**Bulk modulus, density and mean nearest-neighbour distance of crystals that contain germanium**

In this section I turn to 8 crystals that contain germanium. Their bulk modulus, density and mean nearest-neighbour distance, as listed below, come from calculations with PBE that I carried out in VASP.

| crystal | structure | bulk modulus (GPa) | density (g/cm³) | mean nearest-neighbour distance (Å) |
|---|---|---|---|---|
| WSiGe | I4mm | 194.6 | 10.824 | 2.6486 |
| SiGeSn2O8 | Cmm2 | 193.9 | 6.050 | 1.8911 |
| ZrGeO4 | Pmmm | 188.0 | 5.429 | 1.9908 |
| SiGe | rock salt | 83.3 | 4.661 | 2.6179 |
| Ge2N2O | Imm2 | 79.2 | 4.414 | 1.8074 |
| MgGeO3 | Cm | 107.5 | 4.284 | 1.8471 |
| Sc3AlGe | Pm-3m | 60.8 | 3.077 | 2.7183 |
| GeO2 | R32 | 41.5 | 2.983 | 1.7603 |

The highest density in the table belongs to WSiGe and the lowest to GeO2. On the whole, crystals with a higher density also have a higher bulk modulus, although the rule is not without exceptions. I note an exception in SiGe and MgGeO3. Although SiGe has a higher density (4.661 g/cm³) than MgGeO3 (4.284 g/cm³), its bulk modulus of 83.3 GPa is lower than the 107.5 GPa found for MgGeO3.

PBE usually gives volumes slightly larger than measured, and so densities slightly too low.